**Calculated distance to the site's neighbours and maximum gap near the Fermi level of aluminium-doped crystals**

Calculated values of distance to the site's neighbours and maximum gap near the Fermi level are given below for 9 aluminium-doped crystals. All were obtained with PBE+D3(BJ) using VASP.

| crystal | crystal structure | defect | mean distance to neighbours (Å) | max. gap near the Fermi level (eV) |
|---|---|---|---|---|
| ZnSiN2 | R3m | Al-doped, +0.8% biaxial strain in the (0001) plane, cell of 28 atoms | 1.87 | 1.0 |
| Ga3InS4 | P3m1 | Al-doped, cell of 32 atoms | 2.35 | 1.4 |
| CdCl2 | R-3m | Al-doped, cell of 36 atoms | 2.36 | 3.3 |
| In4Se3S | P3m1 | Al-doped, cell of 32 atoms | 2.42 | 0.4 |
| WMoTe2S2 | P-6m2 | Al-doped, cell of 24 atoms | 2.44 | 0.5 |
| In2SeS | P3m1 | Al-doped, cell of 32 atoms | 2.51 | 0.6 |
| PtSnSe2S2 | P2/m | Al-doped, cell of 24 atoms | 2.52 | 0.3 |
| GaIn3Se4 | P3m1 | Al-doped, cell of 32 atoms | 2.53 | 0.4 |
| MoSe2 | P6_3/mmc | Al-doped, +3% biaxial strain in the (0001) plane, cell of 24 atoms | 2.55 | 0.5 |

Of all entries, the distance to the site's neighbours is largest for Al-doped MoSe2 (2.55 Å) and smallest for Al-doped ZnSiN2 (1.87 Å). Crystals with a larger distance to the site's neighbours tend to have a smaller maximum gap near the Fermi level. An exception is formed by Al-doped CdCl2 and Al-doped ZnSiN2: the distance to the site's neighbours of Al-doped CdCl2 (2.36 Å) is larger than that of Al-doped ZnSiN2 (1.87 Å), yet its maximum gap near the Fermi level (3.3 eV) is larger than that of Al-doped ZnSiN2 (1.0 eV). Al-doped In2SeS and Al-doped In4Se3S also depart from the tendency. Although a larger distance to the site's neighbours is found for Al-doped In2SeS (2.51 Å against 2.42 Å), its maximum gap near the Fermi level is larger, with 0.6 eV against 0.4 eV for Al-doped In4Se3S. A mean distance to the site's neighbours of 2.51 Å is found for the 5 crystals that contain selenium, compared with 2.25 Å for the remainder.